For 7 point defects in crystals that contain gallium we calculated the maximum gap near the Fermi level and maximum atomic spin moment with PBEsol+D3(BJ), running SIESTA, and the results are summarised below. The geometries used here come from an earlier relaxation with PBEsol.

| crystal | crystal structure | defect | max. gap near the Fermi level (eV) | max. spin moment of an atom (μB) |
|---|---|---|---|---|
| GaAlN2 | Pmn2_1 | O-doped, cell of 32 atoms | 2.162 | 0.296 |
| GaCuI4 | I-4 | Ga vacancy, cell of 29 atoms | 1.383 | 0.203 |
| LiGaSe2 | Pna2_1 | Sb-doped, cell of 32 atoms | 1.190 | 0.626 |
| GaInO3 | R32 | N-doped, cell of 40 atoms | 0.527 | 0.651 |
| GaSe | – | Ga-on-Se antisite, sheet, cell of 36 atoms | 0.928 | 0.262 |
| GaN | zinc blende | N interstitial, cell of 33 atoms | 1.147 | 0.399 |
| Cs2LiGaF6 | P-3m1 | Cs vacancy, cell of 29 atoms | 6.518 | 0.063 |

The maximum gap near the Fermi level ranges from 0.527 eV for N-doped GaInO3 to 6.518 eV for the Cs vacancy in Cs2LiGaF6. In most cases a crystal with a larger maximum atomic spin moment has a smaller maximum gap near the Fermi level. One exception is Sb-doped LiGaSe2, whose maximum atomic spin moment of 0.626 μB is larger than the 0.262 μB of the Ga-on-Se antisite in GaSe, whilst its maximum gap near the Fermi level, 1.190 eV, is larger than 0.928 eV.